# Crystals that contain tin and their band gaps

Calculations with optB88-vdW in SIESTA gave the band gaps of 9 crystals that contain tin. The table shows the results. Before these calculations, the structures were relaxed with a different method, r2SCAN+D3(BJ). Unlike the other columns, the mean atomic mass is not computed. It is fixed by the formula.

| crystal | structure | band gap (eV) | mean atomic mass (u) |
|---|---|---|---|
| Pt2SnSe6 | P-3m1 | 0.00 | 109.2 |
| HfSnSe2S2 | P3m1 | 0.65 | 86.5 |
| Sn2Se3S | Pc | 0.72 | 84.4 |
| NbSnSe2S2 | P3m1 | 0.00 | 72.3 |
| PtSn2S6 | C2/m | 1.23 | 69.4 |
| CdSn5O6 | P4mm | 0.00 | 66.8 |
| TiSnSe2S2 | P3m1 | 0.15 | 64.8 |
| NbSnSeS3 | Cm | 0.00 | 64.5 |
| ZnSn5O6 | P4mm | 0.61 | 62.9 |

The mean atomic mass and the band gap appear unrelated in this table.